# Films that contain tin: electron affinity, surface energy relative to the bulk and H2, band gap and ionisation energy

The values of electron affinity, surface energy relative to the bulk and H2, band gap and ionisation energy in this table are calculated, not measured. They come from PBEsol runs in GPAW for 8 films that contain tin.

| crystal | crystal structure | film | electron affinity (eV) | surface energy against bulk and H2 (J/m²) | band gap (eV) | ionisation energy (eV) |
|---|---|---|---|---|---|---|
| Ge2SnC3(010) | Imm2 | 10.0 Å, H-capped | 2.45 | -0.25 | 1.8 | 4.282 |
| Si3Sn(100) | Pmma | 5.9 Å, H-capped | 3.59 | 0.17 | 1.2 | 4.757 |
| Si5Sn(100) | I-4m2 | 4.0 Å, H-capped | 3.29 | 0.20 | 1.4 | 4.715 |
| Si3GeSn2(11-20) | P3m1 | 6.2 Å, H-capped | 3.32 | 0.25 | 1.4 | 4.719 |
| SiGeSn(100) | Imm2 | 8.3 Å, H-capped | 3.73 | 0.29 | 0.7 | 4.428 |
| SiGe4Sn(11-20) | P3m1 | 4.1 Å, H-capped | 3.15 | 0.29 | 1.8 | 4.932 |
| Ge3Sn(10-10) | P-3m1 | 7.2 Å, H-capped | 3.82 | 0.33 | 0.6 | 4.416 |
| SiSn(010) | Amm2 | 12.7 Å, H-capped | 3.63 | 0.36 | 0.8 | 4.473 |

The electron affinity tends to fall as the band gap rises. Some crystals do not follow this.